For 9 crystals of three elements, we calculated the Young's modulus and maximum zone-centre phonon frequency without LO shift with PBEsol, using the unnamed code, and collect the results in the following table.

```
crystal    structure  Young's modulus (GPa)  max. phonon at Γ, no LO shift (cm⁻¹)
Ta2MoC3        P-3m1                 525.76                                 679.3
Ti2RuC      P6_3/mmc                 207.54                                 618.0
CaCuO2        P4/mmm                 182.07                                 600.5
CrMoC2        P4/mmm                 423.94                                 597.7
NbAl2Ni        I-4m2                 132.22                                 372.6
MgWSe4          P2/c                  49.42                                 268.1
TaCo2Ru       P4/mmm                 364.44                                 239.7
Mg2SnSe3        Immm                  83.79                                 237.2
Ca5Br8Cl2       P4/n                  42.29                                 227.8
```

The highest maximum zone-centre phonon frequency without LO shift in the table belongs to Ta2MoC3, with 679.3 cm⁻¹, and the lowest maximum zone-centre phonon frequency without LO shift to Ca5Br8Cl2, with 227.8 cm⁻¹. Looking down the table, one sees that the maximum zone-centre phonon frequency without LO shift mostly follows the Young's modulus: crystals with a higher Young's modulus usually have a higher maximum zone-centre phonon frequency without LO shift. CrMoC2 is an exception to this trend: its Young's modulus is higher than that of Ti2RuC (423.94 GPa against 207.54 GPa), yet its maximum zone-centre phonon frequency without LO shift is lower (597.7 cm⁻¹ against 618.0 cm⁻¹).